For this exercise we took 12 crystals that contain tin and calculated their Sommerfeld coefficient, maximum lasting d-shell moment and quasiparticle mass enhancement with PBEsol+DMFT, using w2dynamics. The results are in the table. All structures had been relaxed with r2SCAN before we ran the calculations described here. The DMFT results are for the paramagnetic state at 600 K. The column with the mean atomic mass was taken from the formulas, not from the calculations.

```
crystal        structure  Sommerfeld coefficient γ (mJ/(K²·mol of atoms))  mean atomic mass (u)  max. lasting moment of a d shell (μB)  mass enhancement
NiAu5Sn6             R-3                                            0.902                 146.3                                   0.05              1.05
RhSn           NiAs type                                            0.903                 110.8                                   0.00              1.06
InNiSn      half-Heusler                                            0.931                  97.4                                   0.03              1.11
Ni2CuSn3            R-3c                                            1.131                  89.5                                   0.06              1.17
CoAuSn4           P4/mmm                                            1.281                 121.8                                   0.16              1.20
Ba3Nb2SnO9         P-3m1                                            1.569                  57.4                                   0.40              1.41
CoAuSn2            P-3m1                                            1.624                 123.3                                   0.17              1.26
Ni3AuSn2          P6/mmm                                            1.795                 101.7                                   0.10              1.41
SrCaNi8Sn4          I422                                            1.931                  76.6                                   0.07              1.36
CoSn           NiAs type                                            2.722                  88.8                                   0.26              1.50
Ti6InSn             Pm-3                                            5.355                  65.1                                   0.32              1.35
AlFe6SnC2          Fm-3m                                           11.759                  50.5                                   0.87              2.33
```

Next we compared the maximum lasting d-shell moment with the quasiparticle mass enhancement. Crystals with a larger maximum lasting d-shell moment mostly had a larger quasiparticle mass enhancement as well, though not in every case. The trend did not hold for every pair. Ti6InSn had the larger maximum lasting d-shell moment (0.32 μB against 0.10 μB), yet its quasiparticle mass enhancement (1.35) was smaller than that of Ni3AuSn2 (1.41).